**Table of lattice parameter a and Fermi velocity for crystals with the bcc structure**

The table below lists the lattice parameter a and Fermi velocity of 10 crystals with the bcc structure, calculated with SCAN in VASP 6.6.1.

| crystal | a (Å) | mean Fermi velocity (×10⁵ m/s) |
|---|---|---|
| Al | 3.22 | 16.70 |
| Sn | 3.76 | 15.61 |
| La | 4.23 | 2.97 |
| Ti | 3.24 | 3.06 |
| Ca | 4.42 | 3.95 |
| Mn | 2.76 | 2.78 |
| Ru | 3.00 | 4.13 |
| Ni | 2.75 | 4.18 |
| Ag | 3.25 | 14.34 |
| Pt | 3.11 | 8.39 |

In terms of lattice parameter a, Ca comes out on top with 4.42 Å, and Ni at the bottom with 2.75 Å. The values of lattice parameter a show no clear dependence on Fermi velocity here.